Crystals of space group R3m compared by elastic constant C11 and elastic constant C33

Using SevenNet 0.13.0 with SevenNet-l3i5, we computed the elastic constant C11 and elastic constant C33 of 15 crystals of space group R3m. The table summarizes the results.

| crystal | C11 (GPa) | C33 (GPa) |
|---|---|---|
| In4AsP2N | 96.0 | 120.92 |
| Mg2Zn3TeSe4 | 74.7 | 83.62 |
| Al5As3P2 | 131.7 | 134.48 |
| GaIn3Sb2P2 | 65.3 | 80.75 |
| Al2Cd4AuIr | 96.5 | 49.22 |
| Be2Cd3Te5 | 57.3 | 80.13 |
| Lu2YAlN4 | 298.4 | 345.92 |
| Mn2ZnCdTe4 | 53.5 | 68.67 |
| ZrSnO3 | 202.2 | 133.33 |
| Al2Ga3As4P | 111.1 | 119.84 |
| Al8SbAs3P4 | 119.9 | 119.33 |
| Zr7NbC4 | 191.8 | 199.65 |
| Al2TeC | 140.2 | 113.04 |
| AlGaSbP | 86.8 | 99.80 |
| Cu2PtIr | 387.2 | 330.82 |

Broadly, a higher elastic constant C11 goes with a higher elastic constant C33 in this set. Despite an elastic constant C11 of 96.5 GPa, higher than the 74.7 GPa of Mg2Zn3TeSe4, Al2Cd4AuIr has an elastic constant C33 of 49.22 GPa, which is lower than the 83.62 GPa of Mg2Zn3TeSe4. Here too the tendency fails, for Al2TeC and In4AsP2N. Al2TeC has the higher elastic constant C11 (140.2 GPa against 96.0 GPa), and still its elastic constant C33 is lower (113.04 GPa against 120.92 GPa for In4AsP2N). The 3 crystals that contain cadmium have a mean elastic constant C11 of 69.1 GPa, the others 158.8 GPa. Of all entries, Cu2PtIr has the highest elastic constant C11, at 387.2 GPa, and Mn2ZnCdTe4 the lowest, at 53.5 GPa.